Calculated band gaps for crystals of space group C2/m that contain nitrogen

The table below lists band gaps for 8 crystals of space group C2/m that contain nitrogen, calculated with PBE in VASP 6.6.1. Before these calculations, all structures were relaxed with PBEsol. The mean atomic mass is not a calculated result. It follows directly from the formula.

\begin{tabular}{lrr}
\hline
crystal & mean atomic mass (u) & band gap (eV) \\
\hline
ZrTi4N5 & 35.3 & 0.000 \\
Y6ScGaN8 & 47.5 & 0.333 \\
Sc3AlN4 & 27.2 & 0.275 \\
Hf7NbN8 & 90.9 & 0.000 \\
Sc3Al2GaN6 & 28.5 & 0.757 \\
Y3InN4 & 54.7 & 1.038 \\
Nb3CN2 & 53.1 & 0.000 \\
YSc5N6 & 33.1 & 0.000 \\
\hline
\end{tabular}

There is no clear link between mean atomic mass and band gap in this set.

PBE usually gives band gaps that are smaller than those found by measurement.